# Listing of formation energy, band gap and volume per atom for crystals that contain antimony

We calculate formation energy, band gap and volume per atom for 13 crystals that contain antimony with r2SCAN+D4, using VASP 6.6.1, and list them below.

```
crystal	formation energy (eV/atom)	band gap (eV)	volume per atom (Å³)
Mg2SbSe2 (P6_3/mmc)	-0.55	0.0	25.233
Mg2SbTe2 (P6_3/mmc)	-0.36	0.0	28.266
Mg2SbS2 (P6_3/mmc)	-0.68	0.0	24.437
Sb2Se3 (R-3m)	-0.27	0.2	27.256
Sb2Te2Se (R-3m)	-0.20	0.2	31.137
GaSb3Te2Se4 (Cm)	-0.26	0.3	28.281
Sb4Te2Se3S (Pm)	-0.24	0.6	28.588
Bi3SbTe6 (Pm)	-0.24	0.6	34.793
AlGa3SbAs3 (Amm2)	-0.39	0.7	23.993
Al2SbAs (P3m1)	-0.37	0.8	25.841
Sb2TeSeS (R3m)	-0.23	0.8	27.939
InSb2BrO4 (P4/mmm)	-1.56	1.2	15.580
BiSbBr2O2 (Imma)	-1.33	1.9	20.559
```

The highest formation energy belongs to Sb2Te2Se (-0.20 eV/atom), the lowest to InSb2BrO4 (-1.56 eV/atom). A larger volume per atom mostly goes with a higher formation energy.

Exceptions exist, among them GaSb3Te2Se4 and Sb2TeSeS. The volume per atom of GaSb3Te2Se4 is larger (28.281 Å³ versus 27.939 Å³), while its formation energy is lower (-0.26 eV/atom versus -0.23 eV/atom). Replacing one element by the next one down its group raises the formation energy each time: Mg2SbS2 -0.68 eV/atom, Mg2SbSe2 -0.55 eV/atom, Mg2SbTe2 -0.36 eV/atom.